# Computed maximum atomic spin moment, substitution energy and gap between filled and empty levels for a set of point defects in crystals that contain boron

What follows is a table of maximum atomic spin moment, substitution energy and gap between filled and empty levels for 8 point defects in crystals that contain boron, computed with VASP at the r2SCAN level.

| crystal | crystal structure | defect | max. spin moment of an atom (μB) | substitution energy (eV) | gap between filled and empty levels (eV) |
|---|---|---|---|---|---|
| LiBO2 | P2_1/c | Cl-doped, cell of 32 atoms | 0.28 | 5.019 | 2.07 |
| AlBN2 | Pmc2_1 | Si-doped, cell of 64 atoms | 0.08 | 1.580 | 1.43 |
| NaMgBO3 | C2/c | Pb-doped, cell of 36 atoms | 0.30 | 4.247 | 1.07 |
| Li3BN2 | P4_2/mnm | Si-doped, cell of 24 atoms | 0.14 | 3.025 | 0.80 |
| BPO4 | I-4 | Ge-doped, cell of 30 atoms | 0.32 | 5.020 | 0.78 |
| BaTiB2O6 | R-3 | Sb-doped, cell of 40 atoms | 0.30 | 7.004 | 0.26 |
| GaBO3 | R-3c | Zn-doped, cell of 40 atoms | 0.19 | 6.492 | 0.00 |
| CuBS2 | I-42d | Be-doped, cell of 32 atoms | 0.07 | -1.151 | 0.00 |

Among the crystals listed, the largest maximum atomic spin moment belongs to Ge-doped BPO4 (0.32 μB) and the smallest maximum atomic spin moment to Be-doped CuBS2 (0.07 μB). Across the table, crystals with a larger maximum atomic spin moment tend to have a higher substitution energy as well, although the trend is not strict. Set against Zn-doped GaBO3, Pb-doped NaMgBO3 breaks the pattern: with 0.30 μB its maximum atomic spin moment is larger than the 0.19 μB of Zn-doped GaBO3, but with 4.247 eV its substitution energy is lower than the 6.492 eV of Zn-doped GaBO3. Averaged over the 5 crystals that contain oxygen, the maximum atomic spin moment is 0.28 μB. For the remaining crystals the mean is 0.10 μB. All defects are neutral, and their energies refer to atoms exchanged with the pure elements.